For 16 crystals that contain nitrogen, the table gives the electronic permittivity and minimum direct gap that LDA calculations in Quantum ESPRESSO yield. Before these calculations, the crystal structures were relaxed with PBE. The formula alone fixes the mean atomic mass, so this column does not depend on the calculations.

| crystal | mean atomic mass (u) | electronic relative permittivity | minimum direct gap (eV) |
|---|---|---|---|
| ScGaInN3 (P3m1) | 45 | 10.0 | 1.52 |
| YScAlN3 (P3m1) | 34 | 9.7 | 1.44 |
| YScInN3 (P3m1) | 48 | 9.6 | 1.96 |
| AlGaInN3 (P3m1) | 42 | 8.1 | 1.76 |
| Li2ZrN2 (P-3m1) | 27 | 7.7 | 2.31 |
| Zr3N4 (I-43d) | 47 | 7.3 | 1.59 |
| Li2HfN2 (P-3m1) | 44 | 7.1 | 2.61 |
| GaN (zinc blende) | 42 | 6.2 | 1.56 |
| ScAl2InN4 (P3m1) | 34 | 6.0 | 1.60 |
| ScAlN2 (P3m1) | 25 | 5.9 | 3.07 |
| Ge3N4 (I-43d) | 39 | 5.9 | 1.62 |
| Si2GeN4 (R3m) | 26 | 5.8 | 2.42 |
| Si3N4 (I-43d) | 20 | 4.7 | 4.07 |
| BN (wurtzite) | 12 | 4.6 | 8.11 |
| BN (zinc blende) | 12 | 4.5 | 8.70 |
| KNO3 (R3m) | 20 | 2.2 | 2.87 |

The minimum direct gap ranges from 1.44 eV for YScAlN3 to 8.70 eV for BN (zinc blende). As a rule, the minimum direct gap is smaller where the electronic permittivity is higher. The tendency does not hold for YScInN3 and GaN. Although YScInN3 has a higher electronic permittivity (9.6 against 6.2), its minimum direct gap is larger than that of GaN (1.96 eV against 1.56 eV).